**Maximum zone-centre phonon frequency without LO shift, Poisson's ratio and elastic constant C13 results for crystals of three elements**

The table below lists the maximum zone-centre phonon frequency without LO shift, Poisson's ratio and elastic constant C13 of 7 crystals of three elements, calculated with PET-OMAD-S in UPET 0.3.1.

```
crystal  structure  max. phonon at Γ, no LO shift (cm⁻¹)  Poisson's ratio  C13 (GPa)
Si7SnC8       P3m1                                   900             0.19         59
V2WC3        P-62c                                   772             0.23        176
ZnBeS2       I-42d                                   567             0.26         62
Al2BSb3       P3m1                                   540             0.29         37
AlIn5P6      P-4m2                                   407             0.29         54
CsInS2        R-3m                                   276             0.30         28
HfTaN       P4/nmm                                   494             0.33        120
```

Crystals with a higher Poisson's ratio generally had a lower maximum zone-centre phonon frequency without LO shift. The trend did not hold for HfTaN compared with AlIn5P6. Although HfTaN had the higher Poisson's ratio (0.33 versus 0.29), its maximum zone-centre phonon frequency without LO shift (494 cm⁻¹) was higher than that of AlIn5P6 (407 cm⁻¹).